**Computed band gaps of crystals of four elements**

The table lists the band gaps of 11 crystals of four elements, calculated with HSE06+D3(BJ)-ATM in the unnamed plane-wave code. The crystal structures had been relaxed with PBEsol before these calculations. The mean atomic mass was not a result of the calculations but followed from the chemical formula.

```json
[
  {"crystal": "SiGeN2O", "structure": "Cc", "mean atomic mass (u)": 29, "band gap (eV)": 5.4},
  {"crystal": "Ba2ZrTiO6", "structure": "Amm2", "mean atomic mass (u)": 51, "band gap (eV)": 4.3},
  {"crystal": "SiGe2SnO8", "structure": "Immm", "mean atomic mass (u)": 35, "band gap (eV)": 3.9},
  {"crystal": "Ba2TaBiO6", "structure": "Fm-3m", "mean atomic mass (u)": 76, "band gap (eV)": 3.7},
  {"crystal": "Ba2CaTi3O9", "structure": "Cmmm", "mean atomic mass (u)": 40, "band gap (eV)": 3.3},
  {"crystal": "Mg3Zn2CdO6", "structure": "P3m1", "mean atomic mass (u)": 34, "band gap (eV)": 3.2},
  {"crystal": "MgZnCdO3", "structure": "P3m1", "mean atomic mass (u)": 42, "band gap (eV)": 2.7},
  {"crystal": "LuV4AgO12", "structure": "P-1", "mean atomic mass (u)": 38, "band gap (eV)": 2.7},
  {"crystal": "Mg2ZnCdO4", "structure": "C2/m", "mean atomic mass (u)": 36, "band gap (eV)": 2.4},
  {"crystal": "Mg2SiSnN4", "structure": "Pm", "mean atomic mass (u)": 31, "band gap (eV)": 1.4},
  {"crystal": "SrCaRu2O6", "structure": "I-42m", "mean atomic mass (u)": 43, "band gap (eV)": 0.0}
]
```

No clear relation between the mean atomic mass and the band gap was found in this table. The extremes of the band gap were 5.4 eV for SiGeN2O and 0.0 eV for SrCaRu2O6.